A survey of mean nearest-neighbour distance and formation energy in crystals that contain indium

For 18 crystals that contain indium, we collect here the mean nearest-neighbour distance and formation energy as calculated with LDA using GPAW.

| crystal | structure | mean nearest-neighbour distance (Å) | formation energy (eV/atom) |
|---|---|---|---|
| InBSb2 | P3m1 | 2.398 | 0.44 |
| AlIn3B2As6 | Cm | 2.255 | 0.06 |
| Nb6InCd | Pm-3 | 2.666 | 0.05 |
| In6SbAs5 | P3m1 | 2.616 | -0.18 |
| In4As3P | P-43m | 2.562 | -0.21 |
| InNi | P6/mmm | 2.572 | -0.26 |
| Ga2InAs3 | P3m1 | 2.462 | -0.26 |
| InAuS2 | P3m1 | 2.441 | -0.30 |
| In2Au | antifluorite | 2.794 | -0.30 |
| ZrInIr4 | F-43m | 2.720 | -0.32 |
| In4TeSe2S | Fmm2 | 2.751 | -0.37 |
| In4TeSeS2 | P3m1 | 2.605 | -0.47 |
| In2CdSe4 | I-4 | 2.580 | -0.53 |
| In4SeS3 | P3m1 | 2.524 | -0.57 |
| ScInPd2 | Heusler | 2.778 | -0.88 |
| ScInS3 | P6_3/mmc | 2.497 | -1.24 |
| Sc3AlIn2N6 | C2/m | 2.146 | -1.31 |
| InAsO4 | I4_1/a | 1.795 | -1.66 |

We find no consistent pattern linking the mean nearest-neighbour distance to the formation energy in this table. The largest mean nearest-neighbour distance in the table belongs to In2Au (2.794 Å), and the smallest to InAsO4 (1.795 Å). These calculations cannot show whether all of the crystals here can be made, and a few of them exist only on paper so far.